Crystals that contain palladium, calculated volume per atom, density and maximum atomic spin moment

Using VASP with r2SCAN, we computed the volume per atom, density and maximum atomic spin moment of 9 crystals that contain palladium. The table gives the values. The mean atomic mass in the table was taken from the formula, not calculated.

| crystal | structure | volume per atom (Å³) | density (g/cm³) | max. spin moment of an atom (μB) | mean atomic mass (u) |
|---|---|---|---|---|---|
| CrPdO2 | C2/m | 11.220 | 7.05 | 2.8 | 47.6 |
| Fe3PdN | Pm-3m | 11.447 | 8.35 | 2.9 | 57.6 |
| MnNi9PdPt | P4mm | 11.637 | 10.52 | 3.7 | 73.7 |
| Co3Pd2RuSi3 | Amm2 | 12.431 | 8.53 | 1.4 | 63.9 |
| CoPd | R-3m | 13.134 | 10.45 | 2.1 | 82.7 |
| CoPdGe | P4/nmm | 13.557 | 9.72 | 1.0 | 79.3 |
| FePd3 | P4/mmm | 14.375 | 10.83 | 3.3 | 93.8 |
| MnFePd6 | P4/mmm | 14.625 | 10.63 | 4.1 | 93.7 |
| GdPd2P2 | I4/mmm | 16.629 | 8.63 | 6.8 | 86.4 |

In most cases, the crystals with the larger volume per atom also showed the higher mean atomic mass. GdPd2P2 and FePd3 went against the tendency. The volume per atom was larger for GdPd2P2 (16.629 Å³) than for FePd3 (14.375 Å³), while the mean atomic mass of GdPd2P2 (86.4 u) was lower than that of FePd3 (93.8 u). At the top of the range for volume per atom was GdPd2P2 with 16.629 Å³. At the bottom was CrPdO2 with 11.220 Å³.